Calculated lattice parameter a, formation energy and minimum optical phonon frequency of crystals of space group P6_3/mcm that contain oxygen

Below are the lattice parameter a, formation energy and minimum optical phonon frequency of 6 crystals of space group P6_3/mcm that contain oxygen, all calculated in MACE at the MACE-MPA-0 level.

```
crystal    a (Å)  formation energy (eV/atom)  min. optical phonon at Γ (cm⁻¹)
Y2Si3O9   6.5924                     −3.2579                             46.5
Lu2Si3O9  6.4667                     −3.2724                             56.0
Ta3SnO6   5.0906                     −2.2353                            −42.1
In2Si3O9  6.3861                     −2.4468                             88.9
Li2CO3    4.6617                     −1.9932                             99.8
In2CO3    5.4230                     −1.1016                           −126.0
```

At the extremes of lattice parameter a stand Y2Si3O9 with 6.5924 Å and Li2CO3 with 4.6617 Å. Broadly, lattice parameter a and formation energy run opposite, so a larger lattice parameter a usually means a lower formation energy. The trend fails for Y2Si3O9 against Lu2Si3O9. With the larger lattice parameter a (6.5924 Å against 6.4667 Å), Y2Si3O9 has the higher formation energy (−3.2579 eV/atom against −3.2724 eV/atom). Imaginary phonon frequencies appear in the table with a negative sign. Where they occur, the structure is not stable in this form.